In VASP 6.6.1, with PBE, the formation energy, mean nearest-neighbour distance and density were calculated for 13 crystals of space group R-3m that contain silver, and the table reports the results. Unlike the other columns, the mean atomic mass comes from the formula rather than from the calculations.

```
crystal     formation energy (eV/atom)  mean nearest-neighbour distance (Å)  density (g/cm³)  mean atomic mass (u)
NiAg                              0.27                                 2.71            9.643                 83.28
Ti2Co3Ag                          0.01                                 2.54            7.568                 63.40
Zn2Ag3                           -0.01                                 2.80            8.968                 90.87
Cd6AgAu                          -0.02                                 2.98            9.789                122.41
AgPd                             -0.06                                 2.85           10.849                107.15
Al4NiAg3                         -0.08                                 2.75            6.475                 61.28
NbAgN2                           -0.18                                 2.24            7.422                 57.20
SrAg4Bi2                         -0.21                                 3.01            8.803                133.87
Al4Ni3Ag                         -0.27                                 2.59            5.979                 48.98
Cu3AgO2                          -0.37                                 1.92            6.204                 55.08
Ca4Ag2PbBi                       -0.56                                 3.25            5.888                 99.03
Li4AgBr5                         -1.36                                 2.78            4.067                 53.52
YAgO2                            -2.15                                 2.37            6.495                 57.19
```

Taken over the whole table, a higher density is mostly found together with a higher formation energy. The tendency does not hold for Ti2Co3Ag and AgPd. Of the two, Ti2Co3Ag has the higher formation energy (0.01 eV/atom against -0.06 eV/atom), while its density is lower: 7.568 g/cm³ against 10.849 g/cm³. The density ranges from 4.067 g/cm³ for Li4AgBr5 to 10.849 g/cm³ for AgPd.